Listed here are 7 films with (111) faces with their electron affinity, ionisation energy and band gap, all calculated at the PBEsol level using VASP 6.6.1. The geometries used here come from an earlier relaxation with PBE.

| crystal | crystal structure | film | electron affinity (eV) | ionisation energy (eV) | band gap (eV) |
|---|---|---|---|---|---|
| CdF2(111) | – | 10 Å, F at the surface | 5.3 | 8.3 | 3.0 |
| Cs2TeCl6(111) | Fm-3m | 18.7 Å | 3.4 | 6.1 | 2.8 |
| Cu2O(111) | Pn-3m | 5.0 Å | 4.6 | 5.3 | 0.7 |
| Si(111) | diamond | 9.5 Å, H-capped | 3.8 | 4.8 | 1.0 |
| Ge(111) | diamond | 13.3 Å, H-capped | 4.2 | 4.4 | 0.2 |
| SrH2(111) | fluorite | 6.8 Å | 2.4 | 4.3 | 1.9 |
| Mg2Sn(111) | antifluorite | 7.9 Å | 3.2 | 3.6 | 0.4 |

- In most cases a crystal with a higher ionisation energy also has a larger band gap.
- One exception is Cu2O(111), whose ionisation energy of 5.3 eV is higher than the 4.3 eV of SrH2(111), whilst its band gap, 0.7 eV, is smaller than 1.9 eV.
- The largest band gap belongs to CdF2(111) (3.0 eV), the smallest band gap to Ge(111) (0.2 eV).